Crystals that contain beryllium: calculated volume per atom, density and band gap

This table collects MS2 results for the volume per atom, density and band gap of 10 crystals that contain beryllium. I performed the calculations with VASP 6.6.1.

| crystal | volume per atom (Å³) | density (g/cm³) | band gap (eV) |
|---|---|---|---|
| BeO (zinc blende) | 6.8 | 3.0 | 7.381 |
| BeO (wurtzite) | 6.8 | 3.0 | 8.206 |
| BeNi (CsCl type) | 8.6 | 6.6 | 0.000 |
| BeAlNi2 (Heusler) | 10.3 | 6.2 | 0.000 |
| BePd (CsCl type) | 11.0 | 8.7 | 0.000 |
| BeAu (CsCl type) | 12.5 | 13.7 | 0.000 |
| BeS (zinc blende) | 14.2 | 2.4 | 3.628 |
| RbNaBeF4 (P6_3) | 16.3 | 2.8 | 6.729 |
| ZnBeS2 (R3m) | 16.8 | 3.4 | 3.190 |
| CsRbNa2Be2F8 (P3) | 17.1 | 3.0 | 6.756 |

I observe a tendency for the density to decrease as the band gap increases, with some exceptions. Compare BeO (zinc blende) and BeS. The band gap of BeO (zinc blende) is larger (7.381 eV against 3.628 eV), but its density is higher (3.0 g/cm³ against 2.4 g/cm³), contrary to the tendency.